Results for crystals that contain scandium: band gaps

For 14 crystals that contain scandium, the table reports the band gaps as calculated with AM05 in SIESTA 5.4.2. The crystal structures come from an earlier relaxation with a different method, PBE. The formula of each crystal fixes its mean atomic mass, so this column is not a calculated result.

| crystal | band gap (eV) | mean atomic mass (u) |
|---|---|---|
| Na3ScCl6 (P2_1/c) | 3.94 | 32.7 |
| Ca2ScTaO6 (I4/m) | 3.54 | 40.2 |
| ScAlN2 (Pmc2_1) | 2.90 | 25.0 |
| ScAlBi2O6 (R3) | 2.89 | 58.6 |
| ScAlN2 (Pmn2_1) | 2.37 | 25.0 |
| La2ScAl3O9 (Cmmm) | 2.20 | 36.5 |
| Sc3AlIn2N6 (P3m1) | 1.61 | 39.6 |
| YSc2InN4 (Pmm2) | 0.89 | 43.7 |
| ScGaAu (P6_3mc) | 0.00 | 103.9 |
| Ba2ScAsC (P-6m2) | 0.00 | 81.3 |
| Sc2TaNbN4 (P-6m2) | 0.00 | 52.5 |
| ScFeTe3 (cubic perovskite) | 0.00 | 96.7 |
| ScZn3 (P6_3/mmc) | 0.00 | 60.3 |
| ScPd3 (Cu3Au type) | 0.00 | 91.1 |

A larger band gap generally goes along with a lower mean atomic mass in this table, although the trend is not strict. Ca2ScTaO6 runs against this trend. Its band gap is larger than that of ScAlN2 (Pmn2_1) (3.54 eV against 2.37 eV), yet its mean atomic mass is higher (40.2 u against 25.0 u). The mean band gap is 2.88 eV for the 3 crystals that contain oxygen and 1.06 eV for all other entries.